Comparing ionisation energy and electron affinity across films that contain gold

Below are 7 films that contain gold. Their ionisation energy and electron affinity come from calculations with PBE, run in SIESTA. Before these calculations, each structure had been relaxed with PBEsol.

```
crystal	crystal structure	film	ionisation energy (eV)	electron affinity (eV)
YAuPb(110)	half-Heusler	4.8 Å	3.566	3.087
LuAuSn(110)	half-Heusler	4.6 Å	3.585	3.203
AlAuO2(11-20)	R-3m	5.8 Å	4.686	3.864
MgTiAu2Ge2(11-20)	R3m	6.4 Å	4.278	4.232
InAuSe2(11-20)	R3m	6.5 Å	4.748	4.389
InAuSb2(11-20)	P3m1	6.4 Å	4.563	4.395
Au2O3(010)	Fdd2	6.4 Å	6.345	6.217
```

For the electron affinity, the two ends of the range are Au2O3(010) and YAuPb(110). Au2O3(010) sits at the top with 6.217 eV, and YAuPb(110) sits at the bottom with 3.087 eV. Compare the columns for ionisation energy and electron affinity. Where the ionisation energy is higher, the electron affinity is mostly larger too. Not every pair fits. Compare AlAuO2(11-20) (ionisation energy 4.686 eV, electron affinity 3.864 eV) with MgTiAu2Ge2(11-20) (ionisation energy 4.278 eV, electron affinity 4.232 eV). The ionisation energy is higher for AlAuO2(11-20), and yet the electron affinity is smaller.